### Sheets that contain tellurium compared by band gap and ionisation energy

The table covers 11 sheets that contain tellurium. Each row gives band gap and ionisation energy as calculated with PBE+D3(BJ), using Quantum ESPRESSO.

```
crystal                                form  band gap (eV)  ionisation energy (eV)
BiSb3Te3Se3                        2 layers          0.344                   4.776
Sb4Te3Se3                      single layer          0.373                   4.448
BiSb5Te9                           2 layers          0.414                   4.711
BiSb3Te6                           2 layers          0.427                   4.758
Bi2Sb4Te6Se3                       2 layers          0.460                   4.856
GaGeTe                             2 layers          0.532                   4.686
Sb2Te3                 parallel, Te over Te          0.553                   4.691
Bi2TeSe2            turned 180°, Se over Te          0.758                   5.482
InTe          turned 180°, Te over a hollow          0.933                   4.972
Bi2Te3                         single layer          1.063                   5.385
GaTeCl                             3 layers          2.181                   6.460
```

Crystals with a higher ionisation energy mostly have a larger band gap as well, though not without exception. Compare BiSb3Te3Se3 with GaGeTe. The ionisation energy is 4.776 eV for BiSb3Te3Se3 and 4.686 eV for GaGeTe. The band gap is 0.344 eV and 0.532 eV. So BiSb3Te3Se3 has the higher ionisation energy and yet the smaller band gap. Of the crystals in the table, 6 contain antimony. Their mean ionisation energy is 4.707 eV, against 5.397 eV for the others. Sb4Te3Se3 has the lowest ionisation energy, 4.448 eV, and GaTeCl the highest, 6.460 eV.